Results for the effective hole mass, refractive index and band gap of crystals of four elements

Using the unnamed code and r2SCAN, we determined the effective hole mass, refractive index and band gap of 13 crystals of four elements. The table summarizes these results.

```
crystal     structure  hole mass (mₑ)  long-wavelength refractive index  band gap (eV)
CaZnSi2O6        C2/c           2.406                              1.75           4.98
YAl2InO6           Cm           1.744                              1.92           3.37
MgZn2C3N6        C2/m           0.860                              2.01           2.89
BaMgSO           Cmcm           0.842                              2.02           3.02
AlAgSiS4          I-4           1.511                              2.22           3.36
Be3CdSeS3         R3m           0.514                              2.35           1.37
La4TeSO4         Cmmm           0.708                              2.38           2.79
Al2Cu2TeS3         C2           0.552                              2.60           1.62
ZnAlAsS           R3m           0.305                              2.60           1.82
CaMgSi2P4         I-4           0.507                              2.92           1.63
Al2Ga2As3P      P-4m2           0.236                              3.06           1.59
Mg2Ge2As3P         C2           0.229                              3.09           1.46
Cd2SiGeP4         I-4           0.268                              3.19           1.61
```

The refractive index tended to fall as the effective hole mass rose. The tendency did not hold for AlAgSiS4 compared with MgZn2C3N6: with a larger effective hole mass (1.511 mₑ against 0.860 mₑ), AlAgSiS4 had a higher refractive index, 2.22 against 2.01.